Computed formation energy, elastic constant C44 and elastic constant C13: crystals of space group I-4m2

Each row of the table below is one of 12 crystals of space group I-4m2. The columns give the formation energy, elastic constant C44 and elastic constant C13, which we calculated with PBEsol in Quantum ESPRESSO.

| crystal | formation energy (eV/atom) | C44 (GPa) | C13 (GPa) |
|---|---|---|---|
| TiSiO4 | -2.9113 | 87.32 | 155.4 |
| ZrSiGeSnO8 | -2.4137 | 84.57 | 140.4 |
| NbGaO4 | -2.3334 | 34.01 | 143.6 |
| Sc2AlN3 | -1.5740 | 70.28 | 141.4 |
| HfBN2Cl | -1.2674 | 15.12 | 99.7 |
| Al3P2N | -0.6594 | 65.65 | 85.6 |
| AlGa2PN2 | -0.6366 | 97.00 | 113.1 |
| AlIn2N3 | -0.4633 | 95.85 | 130.9 |
| Al2InSbAs2 | -0.2310 | 40.48 | 45.8 |
| Al3Sb2As | -0.2037 | 40.26 | 44.2 |
| SiGe9 | 0.0104 | 62.09 | 45.6 |
| Si5Sn | 0.0879 | 60.81 | 55.5 |

Next we compared the formation energy with the elastic constant C13. Crystals with a higher formation energy mostly had a lower elastic constant C13, though not in every case. The trend breaks for AlIn2N3 and HfBN2Cl. Although the formation energy of AlIn2N3 is higher (-0.4633 eV/atom, compared with -1.2674 eV/atom for HfBN2Cl), the elastic constant C13 of AlIn2N3 is higher (130.9 GPa, compared with 99.7 GPa). The formation energy was highest for Si5Sn at 0.0879 eV/atom and lowest for TiSiO4 at -2.9113 eV/atom. It was also useful to average by group. For the 3 crystals that contain oxygen, the mean formation energy came to -2.5528 eV/atom, compared with -0.5486 eV/atom for the remaining crystals.